### Maximum atomic spin moment and gap between filled and empty levels of point defects in crystals that contain arsenic

Below are maximum atomic spin moment and gap between filled and empty levels of 7 point defects in crystals that contain arsenic. We calculated them with VASP 6.6.1 at the HSE06 level. The geometries come from an earlier relaxation with PBE.

```
crystal	crystal structure	defect	max. spin moment of an atom (μB)	gap between filled and empty levels (eV)
Al5As4P	R3m	As interstitial, cell of 31 atoms	0.3	0.734
ScAlGa4As6	Cm	As vacancy (site 4 of 6), cell of 35 atoms	0.1	0.387
In3AsP2	Imm2	As vacancy, cell of 29 atoms	0.1	0.249
Be2SiGeAs4	I-4	As vacancy, cell of 31 atoms	0.2	0.235
In2AsP	R3m	P vacancy, cell of 27 atoms	0.1	0.029
K2SnAs2S6	P-3	K vacancy, cell of 32 atoms	0.0	0.000
AlGa2InAs4	Pm	As vacancy (next to 3 Ga and 1 In), cell of 31 atoms	0.1	0.000
```

- In this table, gap between filled and empty levels and maximum atomic spin moment tend to rise together.
- Compare the As vacancy in ScAlGa4As6 (gap between filled and empty levels 0.387 eV, maximum atomic spin moment 0.1 μB) with the As vacancy in Be2SiGeAs4 (gap between filled and empty levels 0.235 eV, maximum atomic spin moment 0.2 μB). Here the crystal with the larger gap between filled and empty levels has the smaller maximum atomic spin moment.
- Averaged over the 3 crystals that contain indium, the gap between filled and empty levels is 0.093 eV. For the rest it is 0.339 eV.